### Computed mean nearest-neighbour distance, formation energy and density across crystals of two elements

Below are the calculated mean nearest-neighbour distance, formation energy and density of 14 crystals of two elements. All values were obtained with MACE-MPA-0+D3(BJ) in MACE 0.3.16.

\begin{tabular}{lrrr}
\hline
crystal & mean nearest-neighbour distance (Å) & formation energy (eV/atom) & density (g/cm³) \\
\hline
Ca3N2 (R-3c) & 2.3728 & -0.9490 & 2.79 \\
TiS5 (Cmcm) & 2.2469 & -0.6831 & 2.81 \\
Mg3N2 (R-3c) & 2.0737 & -0.8773 & 2.87 \\
Si3N4 (P31c) & 1.7294 & -1.2767 & 3.18 \\
CsBr (rock salt) & 3.6083 & -2.0451 & 3.76 \\
TiO2 (Pbcn) & 1.8693 & -3.2123 & 4.27 \\
BaH2 (Pnma) & 2.6371 & -0.6283 & 4.38 \\
CsBr (CsCl type) & 3.7275 & -2.0404 & 4.43 \\
CuI (wurtzite) & 2.5831 & -0.3133 & 5.94 \\
Sb2Te3 (Pnma) & 2.9148 & -0.0837 & 6.41 \\
CoSi (P2\_13) & 2.2967 & -0.7511 & 6.93 \\
MoSe2 (P2\_1/m) & 2.5395 & -0.6013 & 6.95 \\
Ta2O5 (Pmmn) & 1.9440 & -3.0197 & 7.46 \\
Hf3N4 (I-43d) & 2.0456 & -1.5565 & 9.52 \\
\hline
\end{tabular}

The formation energy and the density show no clear relation in this table. At 9.52 g/cm³, the density of Hf3N4 is the highest in the set. That of Ca3N2, 2.79 g/cm³, is the lowest.